Listed below are 8 films that contain silicon together with their density of states near the Fermi level and work function, each obtained from an r2SCAN calculation in VASP. Structural relaxation was carried out separately, with PBEsol, before the present calculations were run.

```
crystal	crystal structure	film	DOS within 0.2 eV of the Fermi level (states/eV per atom)	work function (eV)
TaSi2(0001)	P6_422	10.9 Å	0.66	4.169
HfTiSi2(100)	Pmn2_1	3.7 Å	0.57	4.179
BaPtSi3(100)	I4mm	6.6 Å	0.45	3.696
ZrSi2(001)	Cmcm	5.5 Å	0.44	4.314
CoPdSi2(001)	P2_1	13.8 Å	0.43	4.910
TiNbSi4(100)	Pmma	7.1 Å	0.42	4.532
NbWSi4(001)	I4_1/amd	16.0 Å	0.31	4.336
PdPtSi(100)	C2/m	9.8 Å	0.31	4.724
```

As a rule, though not without exceptions, the crystals with a larger work function are those with a lower density of states near the Fermi level. One departure from the trend involves CoPdSi2(001) and NbWSi4(001). The work function is 4.910 eV for CoPdSi2(001) and 4.336 eV for NbWSi4(001), whereas the density of states near the Fermi level is 0.43 states/eV per atom and 0.31 states/eV per atom respectively, so the density of states near the Fermi level of CoPdSi2(001) is higher despite its larger work function. The largest work function in the table belongs to CoPdSi2(001) (4.910 eV). The smallest work function belongs to BaPtSi3(100) (3.696 eV).